Crystals that contain gallium and their computed band gaps

For 8 crystals that contain gallium, we calculated band gaps with LDA as implemented in GPAW, and the results are collected below. For the structures, we relied on a prior relaxation with PBE. The mean atomic mass column is not a result of the calculations but follows from the formula.

```json
[
  {"crystal": "AlGa3O6", "structure": "R3", "mean atomic mass (u)": 33.21, "band gap (eV)": 2.95},
  {"crystal": "Y2Al2GaInN6", "structure": "P1", "mean atomic mass (u)": 41.70, "band gap (eV)": 2.26},
  {"crystal": "Ga2CdO4", "structure": "spinel", "mean atomic mass (u)": 45.12, "band gap (eV)": 1.45},
  {"crystal": "GaInO3", "structure": "R32", "mean atomic mass (u)": 46.51, "band gap (eV)": 1.28},
  {"crystal": "Ti6GaSn", "structure": "P-6m2", "mean atomic mass (u)": 59.45, "band gap (eV)": 0.00},
  {"crystal": "AlGa2TlP4", "structure": "Pm", "mean atomic mass (u)": 61.84, "band gap (eV)": 0.57},
  {"crystal": "GaInAsN", "structure": "R3m", "mean atomic mass (u)": 68.37, "band gap (eV)": 0.00},
  {"crystal": "AlGa3Sb3P", "structure": "P3m1", "mean atomic mass (u)": 79.05, "band gap (eV)": 0.00}
]
```

If we split the table, the 3 crystals that contain oxygen average 1.89 eV in band gap, the remaining ones 0.57 eV. There is a clear tendency in the table for a higher mean atomic mass to come with a smaller band gap. Look at AlGa2TlP4 and Ti6GaSn to see that the rule is not strict: AlGa2TlP4 has a higher mean atomic mass (61.84 u against 59.45 u), but a larger band gap (0.57 eV against 0.00 eV).